# Computed density and lattice parameter a: crystals of space group P2/c that contain oxygen

The density and lattice parameter a shown here for 9 crystals of space group P2/c that contain oxygen are calculated values. GPAW 26.7.0 was used, with PBEsol as the method. Mean atomic masses are taken from the formulas and are not results of the calculations.

| crystal | mean atomic mass (u) | density (g/cm³) | a (Å) |
|---|---|---|---|
| ZrGe3O8 | 36.4 | 5.275 | 5.36 |
| HfGeO4 | 52.5 | 7.125 | 5.44 |
| TaAlO4 | 45.3 | 7.441 | 4.54 |
| TaFeO4 | 50.1 | 7.619 | 4.65 |
| MnWO4 | 50.5 | 7.441 | 4.75 |
| NiWO4 | 51.1 | 8.163 | 4.53 |
| ZrTiO4 | 33.8 | 4.416 | 5.47 |
| VInO4 | 38.3 | 5.796 | 4.74 |
| YNbO4 | 41.0 | 5.704 | 5.07 |

The largest lattice parameter a in the table is found for ZrTiO4 (5.47 Å), the smallest for NiWO4 (4.53 Å). A tendency can be seen for the lattice parameter a to be smaller in crystals whose density is higher. An exception is found for HfGeO4 and YNbO4: the density of HfGeO4 is higher (7.125 g/cm³ against 5.704 g/cm³), yet its lattice parameter a is larger (5.44 Å against 5.07 Å).